## Minimum direct gap and ionisation energy computed for single layers

GPAW was used to calculate minimum direct gap and ionisation energy at the MS2 level for 9 single layers, and the table reports the values obtained. Prior to these calculations, all structures were relaxed with PBE.

| crystal | minimum direct gap (eV) | ionisation energy (eV) |
|---|---|---|
| HfBrN | 2.29 | 6.357 |
| Bi2Se3 | 1.36 | 6.138 |
| GeBiSbS4 | 1.29 | 6.006 |
| WMoS4 | 1.72 | 5.998 |
| SnO | 3.28 | 5.680 |
| Sb2Se3 | 0.95 | 5.607 |
| As2Se3 | 1.27 | 5.549 |
| BiSb5Te9 | 0.95 | 5.170 |
| WMoTe4 | 1.08 | 4.942 |

- On the whole, ionisation energy follows minimum direct gap. Entries with a larger minimum direct gap mostly show a higher ionisation energy.
- SnO and Bi2Se3 deviate from this tendency. SnO has the larger minimum direct gap of the two (3.28 eV against 1.36 eV), yet its ionisation energy is lower than that of Bi2Se3 (5.680 eV against 6.138 eV).
- Ionisation energy ranges from 4.942 eV for WMoTe4 to 6.357 eV for HfBrN.